# Crystals of 5 elements: longitudinal speed of sound, band gap, estimated Vickers hardness and Poisson's ratio from calculation

For 8 crystals of 5 elements, the longitudinal speed of sound, band gap, estimated Vickers hardness and Poisson's ratio were calculated with PBEsol in VASP 6.6.1, and the table gathers the results.

```json
[
  {"crystal": "Al3In3SbAs4P", "structure": "Cm", "longitudinal speed of sound (km/s)": 4.7, "band gap (eV)": 0.64, "estimated Vickers hardness (GPa)": 4.70, "Poisson's ratio": 0.2883},
  {"crystal": "Al2GaInB2Sb6", "structure": "C2", "longitudinal speed of sound (km/s)": 4.4, "band gap (eV)": 0.00, "estimated Vickers hardness (GPa)": 4.72, "Poisson's ratio": 0.2850},
  {"crystal": "Ga2In2SbAsP2", "structure": "Pm", "longitudinal speed of sound (km/s)": 4.5, "band gap (eV)": 0.00, "estimated Vickers hardness (GPa)": 4.91, "Poisson's ratio": 0.2772},
  {"crystal": "Al3GaSb2AsP", "structure": "Pm", "longitudinal speed of sound (km/s)": 5.2, "band gap (eV)": 0.73, "estimated Vickers hardness (GPa)": 5.17, "Poisson's ratio": 0.2743},
  {"crystal": "AlGaIn2As2P2", "structure": "Fmm2", "longitudinal speed of sound (km/s)": 5.0, "band gap (eV)": 0.68, "estimated Vickers hardness (GPa)": 5.39, "Poisson's ratio": 0.2789},
  {"crystal": "Al3Ga3SbAs3P2", "structure": "P31m", "longitudinal speed of sound (km/s)": 5.4, "band gap (eV)": 1.10, "estimated Vickers hardness (GPa)": 6.11, "Poisson's ratio": 0.2639},
  {"crystal": "AlGa2InAsP3", "structure": "Pm", "longitudinal speed of sound (km/s)": 5.6, "band gap (eV)": 0.95, "estimated Vickers hardness (GPa)": 6.38, "Poisson's ratio": 0.2656},
  {"crystal": "Al5GaAsPN4", "structure": "P3", "longitudinal speed of sound (km/s)": 7.9, "band gap (eV)": 0.55, "estimated Vickers hardness (GPa)": 10.71, "Poisson's ratio": 0.2744}
]
```

As a rule, though not without exceptions, the estimated Vickers hardness is higher where the longitudinal speed of sound is higher. One pair that goes against it is Al3In3SbAs4P and Al2GaInB2Sb6. Although Al3In3SbAs4P has the higher longitudinal speed of sound, 4.7 km/s compared with 4.4 km/s, its estimated Vickers hardness of 4.70 GPa is lower than the 4.72 GPa of Al2GaInB2Sb6.

As a rule, PBEsol underestimates band gaps compared with measurement.